Computed density and mean nearest-neighbour distance of crystals of space group P4/nmm

What you see in the table are the density and mean nearest-neighbour distance of 11 crystals of space group P4/nmm, calculated with PET-MAD-S 1.6 using UPET.

| crystal | density (g/cm³) | mean nearest-neighbour distance (Å) |
|---|---|---|
| HfInN2 | 10.88 | 2.2743 |
| CuBiSeO | 8.77 | 2.4179 |
| NbCu | 8.55 | 2.6550 |
| VN | 6.25 | 2.0252 |
| GaCuSi | 5.73 | 2.4608 |
| NbAlC | 5.71 | 2.0298 |
| BaHI | 5.07 | 2.9900 |
| ZrBrCl | 4.99 | 2.7958 |
| BaLiTeF | 4.89 | 2.7303 |
| NaMgSb | 3.44 | 2.9808 |
| RbLiS | 2.93 | 2.8023 |

Roughly speaking, the crystals with the higher density are the ones with the smaller mean nearest-neighbour distance, though there are exceptions. NbCu and NbAlC go against the trend. NbCu has the higher density of the two (8.55 g/cm³ versus 5.71 g/cm³), but its mean nearest-neighbour distance of 2.6550 Å is larger than the 2.0298 Å we get for NbAlC. The mean nearest-neighbour distance is largest for BaHI (2.9900 Å) and smallest for VN (2.0252 Å).